**Fermi velocity and volume per atom of crystals that contain aluminium: calculated values**

We calculated the Fermi velocity and volume per atom of 11 crystals that contain aluminium with PBEsol, using the unnamed plane-wave code, and collected the results in the table below. Values of the mean atomic mass were taken from the formula of each crystal rather than from the calculations.

| crystal | structure | mean Fermi velocity (×10⁵ m/s) | mean atomic mass (u) | volume per atom (Å³) |
|---|---|---|---|---|
| TiAl | R-3m | 2.947 | 37.4 | 16.3 |
| AlNi | WC type | 6.243 | 42.8 | 12.2 |
| MnAlCo2 | Heusler | 1.531 | 49.9 | 11.1 |
| Al2NiRu | Heusler | 4.482 | 53.4 | 12.4 |
| AlCu2Ru | F-43m | 5.133 | 63.8 | 12.5 |
| AlAg | Pmmn | 9.291 | 67.4 | 16.1 |
| AlI | NiAs type | 5.586 | 76.9 | 31.9 |
| Al2Au | antifluorite | 10.883 | 83.6 | 18.0 |
| AlCuPt | P3m1 | 6.961 | 95.2 | 13.8 |
| AlPt | I4_1/amd | 9.931 | 111.0 | 14.4 |
| AlPt | R-3m | 9.819 | 111.0 | 14.7 |

The highest Fermi velocity in the table was found for Al2Au, at 10.883 ×10⁵ m/s, and the lowest for MnAlCo2, at 1.531 ×10⁵ m/s. Crystals with a higher mean atomic mass mostly showed a higher Fermi velocity as well. One deviation concerned Al2NiRu and AlNi. Although Al2NiRu had the higher mean atomic mass, with 53.4 u against 42.8 u, its Fermi velocity (4.482 ×10⁵ m/s) was lower than that of AlNi (6.243 ×10⁵ m/s). Grouping the crystals showed a mean Fermi velocity of 8.904 ×10⁵ m/s for the 3 that contain platinum, against 5.762 ×10⁵ m/s for all others.